Table of change in volume per atom, substitution energy and distance to the site's neighbours for point defects in crystals that contain silicon

The table lists the change in volume per atom, substitution energy and distance to the site's neighbours of 6 point defects in crystals that contain silicon, calculated with MACE-MPA-0+D3(BJ) in MACE.

```
crystal    crystal structure                      defect  change in volume (%)  substitution energy (eV)  mean distance to neighbours (Å)
SiO2                  P3_121  Ga-doped, cell of 27 atoms                 3.139                     5.010                           1.8249
Si2GeN4                   Cc   O-doped, cell of 28 atoms                 0.758                    −1.811                           1.8677
MgSiO3                  Imm2  Ge-doped, cell of 30 atoms                 2.111                     3.025                           1.8909
HfSi2SnO8               Cmm2  Cl-doped, cell of 24 atoms                 4.301                     3.697                           2.3225
SiSeS                   Pban  Br-doped, cell of 48 atoms                −1.527                     0.145                           2.4229
SrSi2                 P4_132  As-doped, cell of 24 atoms                 0.922                    −0.212                           2.5103
```

As a tendency, crystals with a larger change in volume per atom also showed a higher substitution energy. This did not hold for O-doped Si2GeN4 and Br-doped SiSeS. O-doped Si2GeN4 had a larger change in volume per atom (0.758 %, against −1.527 % for Br-doped SiSeS), and yet its substitution energy was lower: −1.811 eV against 0.145 eV. The lowest substitution energy in the table belonged to O-doped Si2GeN4 (−1.811 eV), the highest to Ga-doped SiO2 (5.010 eV). Averaged over the 3 crystals that contain oxygen, the substitution energy was 3.911 eV, compared with −0.626 eV for the others.